The table below contains 6 films that contain phosphorus. For each of them it gives the minimum direct gap and ionisation energy, which were calculated with RPBE using SIESTA 5.4.2.

| crystal | crystal structure | film | minimum direct gap (eV) | ionisation energy (eV) |
|---|---|---|---|---|
| ZnP2O6(001) | C2/c | 7.1 Å | 1.95 | 6.45 |
| GaAlP2(11-20) | R3m | 3.9 Å | 2.24 | 5.68 |
| Al2PN(11-20) | R3m | 6.9 Å | 1.46 | 5.12 |
| In3AsP2(010) | Imm2 | 19.2 Å | 0.58 | 4.88 |
| InBP2(11-20) | R3m | 7.4 Å | 0.78 | 4.77 |
| Ga3SbP2(010) | Imm2 | 18.2 Å | 0.60 | 4.39 |

ZnP2O6(001) has the highest ionisation energy in this set, 6.45 eV, while Ga3SbP2(010) has the lowest, 4.39 eV. Crystals with a higher ionisation energy mostly have a larger minimum direct gap as well, though not in every case. Not every pair follows the trend. ZnP2O6(001), whose ionisation energy is higher than that of GaAlP2(11-20) (6.45 eV versus 5.68 eV), has a minimum direct gap of 1.95 eV, which is smaller than the 2.24 eV found for GaAlP2(11-20).